Crystals that contain copper: calculated Young's modulus, mean nearest-neighbour distance, maximum zone-centre phonon frequency without LO shift and Poisson's ratio

Here we look at 6 crystals that contain copper. Their Young's modulus, mean nearest-neighbour distance, maximum zone-centre phonon frequency without LO shift and Poisson's ratio, given in the table, come from calculations with BEEF-vdW carried out in VASP.

| crystal | structure | Young's modulus (GPa) | mean nearest-neighbour distance (Å) | max. phonon at Γ, no LO shift (cm⁻¹) | Poisson's ratio |
|---|---|---|---|---|---|
| CuPd2Ge | Heusler | 51 | 2.671 | 176.6 | 0.435 |
| TaCuRu2 | Heusler | 204 | 2.668 | 191.2 | 0.347 |
| BaSrCu2S2F2 | P4mm | 70 | 2.496 | 290.8 | 0.292 |
| Ti3Cu | Pm-3n | 133 | 2.576 | 300.3 | 0.313 |
| TiZnCu2Se2S2 | Fmm2 | 54 | 2.354 | 375.9 | 0.359 |
| Hf3CuN4 | Pm-3m | 351 | 2.248 | 532.5 | 0.264 |

Of all the crystals in the table, Hf3CuN4 has the highest maximum zone-centre phonon frequency without LO shift, 532.5 cm⁻¹, and CuPd2Ge the lowest, 176.6 cm⁻¹. The maximum zone-centre phonon frequency without LO shift and the mean nearest-neighbour distance tend to move in opposite directions: where the maximum zone-centre phonon frequency without LO shift is higher, the mean nearest-neighbour distance is usually smaller. One exception is Ti3Cu compared with BaSrCu2S2F2. Its maximum zone-centre phonon frequency without LO shift of 300.3 cm⁻¹ exceeds the 290.8 cm⁻¹ of BaSrCu2S2F2, while its mean nearest-neighbour distance of 2.576 Å is larger than the 2.496 Å of BaSrCu2S2F2.